### Minimum direct gap, elastic constant C44 and formation energy of crystals of three elements

For 10 crystals of three elements the table gives minimum direct gap, elastic constant C44 and formation energy, each value calculated at the PBE level with GPAW 26.7.0.

```json
[
  {"crystal": "Tl3Br2Cl", "structure": "P-6m2", "minimum direct gap (eV)": 2.08, "C44 (GPa)": 7.90, "formation energy (eV/atom)": -0.9521},
  {"crystal": "ScAlAs2", "structure": "P3m1", "minimum direct gap (eV)": 1.65, "C44 (GPa)": 9.38, "formation energy (eV/atom)": -0.6293},
  {"crystal": "NaAgTe", "structure": "P4/nmm", "minimum direct gap (eV)": 0.41, "C44 (GPa)": 11.23, "formation energy (eV/atom)": -0.5476},
  {"crystal": "Li3SI", "structure": "R3", "minimum direct gap (eV)": 3.55, "C44 (GPa)": 16.27, "formation energy (eV/atom)": -1.2821},
  {"crystal": "Mg2TeSe", "structure": "P-6m2", "minimum direct gap (eV)": 1.29, "C44 (GPa)": 17.58, "formation energy (eV/atom)": -0.9969},
  {"crystal": "Mg2SeS", "structure": "P-4m2", "minimum direct gap (eV)": 2.77, "C44 (GPa)": 26.02, "formation energy (eV/atom)": -1.3388},
  {"crystal": "ScInN2", "structure": "R3m", "minimum direct gap (eV)": 1.30, "C44 (GPa)": 36.04, "formation energy (eV/atom)": -0.7426},
  {"crystal": "MgZn5O6", "structure": "P31m", "minimum direct gap (eV)": 1.14, "C44 (GPa)": 38.76, "formation energy (eV/atom)": -1.6227},
  {"crystal": "Hf2SN2", "structure": "P6_3/mmc", "minimum direct gap (eV)": 1.97, "C44 (GPa)": 74.02, "formation energy (eV/atom)": -1.7096},
  {"crystal": "GeSiO3", "structure": "cubic perovskite", "minimum direct gap (eV)": 2.52, "C44 (GPa)": 182.95, "formation energy (eV/atom)": -1.6318}
]
```

If you sort by elastic constant C44, the formation energies tend to drop as you go, so a higher elastic constant C44 mostly goes with a lower formation energy. An exception is ScInN2: its elastic constant C44 is higher than that of Li3SI (36.04 GPa against 16.27 GPa), yet its formation energy is higher (−0.7426 eV/atom against −1.2821 eV/atom). Of all the crystals here, the elastic constant C44 is highest for GeSiO3 (182.95 GPa) and lowest for Tl3Br2Cl (7.90 GPa).